**Computed values of mean nearest-neighbour distance and density of states near the Fermi level for crystals that contain hafnium**

For 18 crystals that contain hafnium, the table gives the mean nearest-neighbour distance and density of states near the Fermi level as calculated with r2SCAN in VASP 6.6.1. The mean atomic mass requires no calculation of the crystal. It follows from the formula alone.

<table>
<tr><th>crystal</th><th>structure</th><th>mean nearest-neighbour distance (Å)</th><th>DOS within 0.2 eV of the Fermi level (states/eV per atom)</th><th>mean atomic mass (u)</th></tr>
<tr><td>Zr4HfC2N3</td><td>I4/mmm</td><td>2.3032</td><td>0.25</td><td>61</td></tr>
<tr><td>ZrHfInC</td><td>P-6m2</td><td>2.4960</td><td>0.25</td><td>99</td></tr>
<tr><td>HfTiCN</td><td>Cm</td><td>2.1706</td><td>0.30</td><td>63</td></tr>
<tr><td>Hf2SiGe3</td><td>C2</td><td>2.6839</td><td>0.30</td><td>100</td></tr>
<tr><td>ZrHfN2</td><td>R-3m</td><td>2.2542</td><td>0.30</td><td>74</td></tr>
<tr><td>HfTa3Al2C2</td><td>P3m1</td><td>2.3572</td><td>0.30</td><td>100</td></tr>
<tr><td>Hf3N2</td><td>R-3c</td><td>2.2301</td><td>0.35</td><td>113</td></tr>
<tr><td>HfW4CN4</td><td>R3m</td><td>2.1522</td><td>0.44</td><td>98</td></tr>
<tr><td>HfTa2Nb2Si5</td><td>R3m</td><td>2.5675</td><td>0.45</td><td>87</td></tr>
<tr><td>HfTiW2Mo2</td><td>Imm2</td><td>2.7935</td><td>0.45</td><td>131</td></tr>
<tr><td>HfTaSi</td><td>Ima2</td><td>2.6508</td><td>0.50</td><td>129</td></tr>
<tr><td>HfTiTaO6</td><td>Imm2</td><td>2.1089</td><td>0.51</td><td>56</td></tr>
<tr><td>HfNbO4</td><td>P-4m2</td><td>2.0514</td><td>0.68</td><td>56</td></tr>
<tr><td>Hf2NbO6</td><td>P-3m1</td><td>2.1679</td><td>0.68</td><td>61</td></tr>
<tr><td>Hf5NbC3</td><td>P31m</td><td>2.2423</td><td>0.72</td><td>113</td></tr>
<tr><td>HfV3N4</td><td>I4/mmm</td><td>2.0869</td><td>0.83</td><td>48</td></tr>
<tr><td>ZrHfTaSi</td><td>Pm</td><td>2.6852</td><td>0.84</td><td>120</td></tr>
<tr><td>Hf3Pt</td><td>Pm-3n</td><td>2.7637</td><td>1.06</td><td>183</td></tr>
</table>

No tendency connects the density of states near the Fermi level with the mean atomic mass among these crystals. Although the density of states near the Fermi level of HfV3N4 (0.83 states/eV per atom) is close to that of ZrHfTaSi (0.84 states/eV per atom), their mean atomic masses differ clearly, at 48 u and 120 u.

The calculations say nothing about whether each of these crystals can be made. Some of them have so far existed only on paper.